## Crystals that contain oxygen: minimum direct gaps

Calculations with revPBE in GPAW 26.7.0 provide the minimum direct gaps of the 7 crystals that contain oxygen gathered in the table below. It should be said that the structures were not relaxed in these calculations but had been relaxed beforehand with PBE. The mean atomic mass is listed alongside the calculated values, although it follows simply from the composition given by the formula.

| crystal | structure | mean atomic mass (u) | minimum direct gap (eV) |
|---|---|---|---|
| NaLiSO | P3m1 | 19.50 | 0.441 |
| KLiSO | P3m1 | 23.52 | 0.843 |
| LaLuO3 | P3m1 | 72.38 | 4.415 |
| Ga3InO6 | R3 | 42.00 | 2.064 |
| RbLiSO | P3m1 | 35.12 | 1.048 |
| Zr3HfO8 | P-4m2 | 48.35 | 3.967 |
| CsLiSO | P3m1 | 46.98 | 1.128 |

Among these crystals the minimum direct gap is largest for LaLuO3, at 4.415 eV, and smallest for NaLiSO, at 0.441 eV. The minimum direct gap and the mean atomic mass tend to go together: where the minimum direct gap is larger, the mean atomic mass is mostly higher as well.

A departure from this tendency is seen for Ga3InO6 and CsLiSO. Of the two, Ga3InO6 has the larger minimum direct gap, 2.064 eV compared with 1.128 eV, whereas its mean atomic mass, 42.00 u, is lower than the 46.98 u of CsLiSO. The minimum direct gap increases throughout the series NaLiSO 0.441 eV, KLiSO 0.843 eV, RbLiSO 1.048 eV, CsLiSO 1.128 eV, in which one element descends its group of the periodic table. Averaged over the 4 crystals that contain sulfur, the minimum direct gap comes to 0.865 eV, compared with 3.482 eV for the remainder.